We calculated the density and mean nearest-neighbour distance of 13 crystals that contain sulfur. The method was PET-OMAD-S+D3(BJ), and the program was UPET.

| crystal | density (g/cm³) | mean nearest-neighbour distance (Å) |
|---|---|---|
| Bi2Sb2Te2Se3S (Pm) | 7.36 | 2.822 |
| Hg6Te3SeS2 (P31m) | 8.15 | 2.599 |
| Cd2TeS (P-4m2) | 5.66 | 2.586 |
| Cd8Se7S (Pm) | 5.74 | 2.578 |
| In2SeS (R3m) | 5.45 | 2.567 |
| In2S3 (P-3m1) | 5.11 | 2.554 |
| LiScS2 (R-3m) | 2.94 | 2.537 |
| Cd3SeS2 (Imm2) | 5.31 | 2.515 |
| Mo4SeS7 (Pm) | 5.73 | 2.388 |
| Zn4PbS5 (R3m) | 5.03 | 2.341 |
| Zn3SeS2 (P3m1) | 4.78 | 2.314 |
| AlCuS2 (I-42d) | 3.66 | 2.249 |
| BaCSNCl (P2_1/m) | 3.55 | 1.980 |

Crystals with a higher density mostly have a larger mean nearest-neighbour distance as well. There are exceptions. Among the departures from this tendency is Mo4SeS7. Its density of 5.73 g/cm³ exceeds the 5.11 g/cm³ of In2S3, whereas its mean nearest-neighbour distance (2.388 Å) is smaller than the 2.554 Å found for In2S3. Bi2Sb2Te2Se3S has the largest mean nearest-neighbour distance in the table, 2.822 Å. BaCSNCl has the smallest, 1.980 Å.